The table lists the elastic constant C13, elastic constant C12 and shear modulus of 11 crystals that contain nickel. All values were calculated with PET-OMat-S in UPET 0.3.1.

| crystal | structure | C13 (GPa) | C12 (GPa) | shear modulus (GPa) |
|---|---|---|---|---|
| AlNi2SbO6 | R3 | 107 | 131.77 | 105 |
| NiCuRu2 | R-3m | 126 | 156.07 | 104 |
| CrFeNiPt | P4mm | 144 | 41.47 | 103 |
| Co6Ni5Cu | P3m1 | 88 | 118.49 | 88 |
| VFeNi3Pt3 | P-4m2 | 165 | 166.81 | 87 |
| Ni3RuSi2 | P-3m1 | 130 | 203.40 | 67 |
| NiIrRuGe | P4mm | 197 | 204.59 | 63 |
| CdNi2Ag2Ge | P-6m2 | 76 | 100.51 | 31 |
| NiGeTeS | R3m | 55 | 44.24 | 29 |
| NiS | P4_2/mmc | 102 | 39.40 | 23 |
| CsNiCl3 | P6_3/mmc | 7 | 9.44 | 6 |

The elastic constant C12 ranges from 9.44 GPa for CsNiCl3 to 204.59 GPa for NiIrRuGe. The elastic constant C12 and the elastic constant C13 tend to rise together. A higher elastic constant C12 mostly goes with a higher elastic constant C13. Compare AlNi2SbO6 and CrFeNiPt. AlNi2SbO6 has a higher elastic constant C12, 131.77 GPa against 41.47 GPa. Yet its elastic constant C13 is lower, 107 GPa against 144 GPa. The 3 crystals that contain ruthenium have a mean elastic constant C12 of 188.02 GPa. The others have a mean of 81.52 GPa.